Here we turn to 12 crystals of three elements, whose elastic constant C33 and elastic constant C11 were calculated with PBE. All calculations were made in the unnamed code, and the table below sets out the results.

| crystal | structure | C33 (GPa) | C11 (GPa) |
|---|---|---|---|
| Al3In2N5 | R-3m | 480 | 410 |
| Sc3InN4 | R-3m | 379 | 384 |
| AlBO3 | R-3c | 316 | 477 |
| VBO3 | R-3c | 231 | 374 |
| CsTe2O6 | R-3m | 182 | 195 |
| LiY2Si2 | P4/mbm | 122 | 102 |
| GeSn2C | P-4m2 | 108 | 112 |
| GaInSe3 | R-3 | 92 | 92 |
| In3Sb2As | P3m1 | 76 | 69 |
| AlPO4 | I-4 | 63 | 68 |
| CaAg4Bi2 | R-3m | 60 | 93 |
| CdHg2Te3 | P3m1 | 59 | 56 |

On the whole, the elastic constant C11 is higher where the elastic constant C33 is higher. This is a tendency, not a strict law. One departure from the rule is found in In3Sb2As, whose elastic constant C33 of 76 GPa is higher than the 60 GPa of CaAg4Bi2, while its elastic constant C11 of 69 GPa is lower than the 93 GPa of CaAg4Bi2. It is useful to split the table. The 3 crystals that contain aluminium average 286 GPa in elastic constant C33, while the others average 145 GPa.